**Bulk modulus, Young's modulus, mean nearest-neighbour distance and density of crystals of two elements**

The table lists the bulk modulus, Young's modulus, mean nearest-neighbour distance and density of 13 crystals of two elements, calculated with optB86b-vdW in VASP 6.6.1.

| crystal | bulk modulus (GPa) | Young's modulus (GPa) | mean nearest-neighbour distance (Å) | density (g/cm³) |
|---|---|---|---|---|
| AlIr7 (Fm-3m) | 333 | 493 | 2.72 | 19.959 |
| TaC (rock salt) | 335 | 547 | 2.23 | 14.381 |
| TaC (zinc blende) | 231 | 215 | 2.09 | 11.456 |
| Ga2Au (antifluorite) | 76 | 44 | 2.66 | 9.629 |
| WTe2 (P6_3/mmc) | 41 | 78 | 2.74 | 9.549 |
| AlCo (CsCl type) | 187 | 283 | 2.46 | 6.259 |
| GaN (zinc blende) | 181 | 263 | 1.96 | 6.020 |
| ZnO (wurtzite) | 139 | 108 | 1.99 | 5.586 |
| Al2Ru (antifluorite) | 131 | 110 | 2.53 | 5.159 |
| NiSi2 (fluorite) | 146 | 127 | 2.35 | 4.767 |
| LiZn (Fd-3m) | 44 | 67 | 2.65 | 4.175 |
| AlN (zinc blende) | 199 | 303 | 1.90 | 3.220 |
| MgO (wurtzite) | 115 | 118 | 1.98 | 2.801 |

A higher bulk modulus generally went together with a higher Young's modulus. TaC (zinc blende) and AlCo did not follow this tendency. TaC (zinc blende) had the higher bulk modulus of the two (231 GPa against 187 GPa), but its Young's modulus of 215 GPa was lower than the 283 GPa of AlCo. At 547 GPa, TaC (rock salt) showed the highest Young's modulus of the table. Ga2Au showed the lowest Young's modulus, at 44 GPa.